The table lists formation energy, Debye temperature and estimated Vickers hardness for 10 crystals of space group Cm, all computed with PET-OMAD-S in UPET 0.3.1.

| crystal | formation energy (eV/atom) | elastic Debye temperature (K) | estimated Vickers hardness (GPa) |
|---|---|---|---|
| Si5SnC6 | −0.02 | 871 | 21.7 |
| Si10GeC | 0.12 | 566 | 8.5 |
| Al2Ga3InP6 | −0.41 | 394 | 6.0 |
| AlGa7As5P3 | −0.35 | 343 | 5.9 |
| Al5As3P2 | −0.48 | 408 | 5.7 |
| Ge11Sn | 0.02 | 296 | 5.3 |
| Al4GaIn3As2P6 | −0.37 | 347 | 5.2 |
| Al3In2SbAs4 | −0.27 | 278 | 4.3 |
| Al3Ga3InSb7 | −0.11 | 243 | 3.9 |
| AlIn5Sb4As2 | −0.11 | 207 | 3.2 |

In this set, the estimated Vickers hardness shows no clear trend with the formation energy. The highest formation energy belongs to Si10GeC (0.12 eV/atom) and the lowest to Al5As3P2 (−0.48 eV/atom). The formation energy averages −0.40 eV/atom over the 4 crystals that contain phosphorus and −0.06 eV/atom over the rest.